The work function and surface energy of 12 films with (100) faces have been calculated with PBE, using SIESTA. The results are collected in the following table.

<table>
<tr><th>crystal</th><th>crystal structure</th><th>film</th><th>work function (eV)</th><th>surface energy (J/m²)</th></tr>
<tr><td>Ba4Sr(100)</td><td>I4/m</td><td>5.4 Å</td><td>0.660</td><td>0.61</td></tr>
<tr><td>ZrTiN2(100)</td><td>C2/m</td><td>13.3 Å</td><td>2.346</td><td>1.35</td></tr>
<tr><td>KMnP(100)</td><td>P4/nmm</td><td>3.8 Å</td><td>2.749</td><td>0.72</td></tr>
<tr><td>ZrTi5N6(100)</td><td>C2/m</td><td>19.5 Å</td><td>2.871</td><td>1.61</td></tr>
<tr><td>Rb2PtS2(100)</td><td>Immm</td><td>5.5 Å</td><td>2.902</td><td>0.88</td></tr>
<tr><td>Al2Pt(100)</td><td>I4/mcm</td><td>6.1 Å</td><td>3.669</td><td>1.55</td></tr>
<tr><td>Al3Sn(100)</td><td>I4/mmm</td><td>6.4 Å</td><td>3.977</td><td>0.58</td></tr>
<tr><td>CoIrSi2(100)</td><td>P2_1</td><td>9.2 Å</td><td>4.612</td><td>2.35</td></tr>
<tr><td>MoAs(100)</td><td>Pnma</td><td>9.1 Å</td><td>4.614</td><td>2.00</td></tr>
<tr><td>NiSi(100)</td><td>Pnma</td><td>7.7 Å</td><td>4.622</td><td>2.25</td></tr>
<tr><td>VNi4Mo(100)</td><td>C2/m</td><td>6.3 Å</td><td>4.655</td><td>2.47</td></tr>
<tr><td>CoNiSi4(100)</td><td>P4/nmm</td><td>5.7 Å</td><td>4.709</td><td>1.64</td></tr>
</table>

Where the surface energy is higher, the work function is mostly larger too. An exception is found in ZrTiN2(100) and Al3Sn(100): the surface energy of ZrTiN2(100) is higher (1.35 J/m² against 0.58 J/m²), yet its work function is smaller (2.346 eV against 3.977 eV). The surface energy of ZrTi5N6(100), 1.61 J/m², is close to that of CoNiSi4(100), 1.64 J/m². The work function, however, is 2.871 eV for ZrTi5N6(100) and 4.709 eV for CoNiSi4(100). Of all entries, CoNiSi4(100) has the largest work function, at 4.709 eV, while Ba4Sr(100) has the smallest, at 0.660 eV.